### Point defects in crystals that contain oxygen compared by gap between filled and empty levels, maximum atomic spin moment and distance to the site's neighbours

Each row of the table is one of 8 point defects in crystals that contain oxygen, and the columns give the gap between filled and empty levels, maximum atomic spin moment and distance to the site's neighbours. These values were obtained by calculation with r2SCAN in VASP 6.6.1.

| crystal | crystal structure | defect | gap between filled and empty levels (eV) | max. spin moment of an atom (μB) | mean distance to neighbours (Å) |
|---|---|---|---|---|---|
| Si2N2O | Cmc2_1 | B-doped, cell of 30 atoms | 0.2 | 0.281 | 1.56 |
| NaNO3 | R-3c | 25% Ge | 0.0 | 0.301 | 1.72 |
| SrWO4 | I4_1/a | 6.25% N | 1.2 | 0.532 | 1.86 |
| SiGeN2O | Cc | 16.7% Ga | 0.0 | 0.154 | 1.87 |
| Mn3WO6 | R-3 | Mo-doped, cell of 40 atoms | 0.7 | 4.477 | 1.94 |
| HfO2 | Pca2_1 | Mg-doped, cell of 24 atoms | 0.3 | 0.585 | 2.18 |
| Na2SO4 | Fddd | Pt-doped, cell of 28 atoms | 1.7 | 0.802 | 2.54 |
| Y2O3 | P-3m1 | 5.56% N | 1.0 | 0.557 | 2.59 |

A crystal with a larger maximum atomic spin moment will, more often than not, also have a larger gap between filled and empty levels. Mo-doped Mn3WO6 and SrWO4 with 6.25% N run against this tendency. Mo-doped Mn3WO6 has the larger maximum atomic spin moment of the two (4.477 μB and 0.532 μB), while its gap between filled and empty levels is smaller (0.7 eV and 1.2 eV). Scanning the maximum atomic spin moment column, you will find the largest value for Mo-doped Mn3WO6, at 4.477 μB, and the smallest for SiGeN2O with 16.7% Ga, at 0.154 μB.